### Poisson's ratio, elastic constant C44 and elastic constant C12 calculated for crystals of space group R-3m that contain sulfur

Using VASP with PBEsol, we computed the Poisson's ratio, elastic constant C44 and elastic constant C12 of 10 crystals of space group R-3m that contain sulfur. The results are listed in the table.

\begin{tabular}{lrrr}
\hline
crystal & Poisson's ratio & C44 (GPa) & C12 (GPa) \\
\hline
NaBiS2 & 0.250 & 25.6 & 28 \\
NaLaS2 & 0.252 & 21.0 & 30 \\
ScInS2 & 0.257 & 28.6 & 26 \\
SrMgS2 & 0.261 & 41.7 & 42 \\
PbSnS2 & 0.265 & 52.3 & 30 \\
Mg2ZnCdS4 & 0.282 & 41.4 & 57 \\
MgPb3S4 & 0.286 & 46.6 & 42 \\
Hf2Ni3S2 & 0.335 & 53.4 & 105 \\
Cs2HgS2O6 & 0.384 & 9.8 & 57 \\
ScAuS2 & 0.387 & 6.0 & 35 \\
\hline
\end{tabular}

The highest Poisson's ratio in the table was found for ScAuS2, at 0.387, while the lowest Poisson's ratio was that of NaBiS2, at 0.250. I found that a higher elastic constant C12 usually went together with a higher Poisson's ratio. An exception to this was Mg2ZnCdS4: its elastic constant C12 (57 GPa) was higher than that of ScAuS2 (35 GPa), but its Poisson's ratio (0.282) was lower than that of ScAuS2 (0.387).